Crystals that contain silicon and their calculated volume per atom, density, formation energy and maximum atomic spin moment

All volume per atom, density, formation energy and maximum atomic spin moment values for the 13 crystals that contain silicon below were calculated in GPAW at the PBEsol level.

| crystal | structure | volume per atom (Å³) | density (g/cm³) | formation energy (eV/atom) | max. spin moment of an atom (μB) |
|---|---|---|---|---|---|
| Fe2SiO4 | spinel | 9.79 | 4.9 | −1.7018 | 3.5 |
| FeCu2SiTe4 | Fmm2 | 25.35 | 5.9 | 0.0184 | 2.8 |
| VMnSi2 | P2_1 | 12.11 | 5.6 | −0.5010 | 0.7 |
| FeSiGe | Fmmm | 12.98 | 6.7 | −0.2596 | 1.1 |
| LaMnRuSi2 | I-4m2 | 17.10 | 6.8 | −0.7114 | 2.4 |
| Nb3Co3SiGe2 | P-62m | 13.59 | 8.5 | −0.5563 | 0.4 |
| ZrFe6Si6 | P6/mmm | 12.08 | 6.3 | −0.5935 | 1.2 |
| Nb3Co3Si2Ge | P-6 | 13.37 | 8.1 | −0.6300 | 0.3 |
| Co4PtRu2Si2Ge2 | P3m1 | 12.93 | 9.7 | −0.2610 | 1.1 |
| Ba2VSiS6 | P-3m1 | 21.28 | 4.3 | −1.3292 | 1.0 |
| AlFe3Si | Pm-3m | 14.26 | 5.2 | 0.5076 | 1.7 |
| MnAg2Si | Heusler | 15.47 | 8.0 | 0.2907 | 3.7 |
| V6NiSi | Pm-3 | 12.52 | 6.5 | −0.3095 | 0.1 |

No evident connection between the maximum atomic spin moment and the density emerges from these data. Taken separately, the 3 crystals that contain vanadium average 0.6 μB in maximum atomic spin moment, and the rest average 1.8 μB.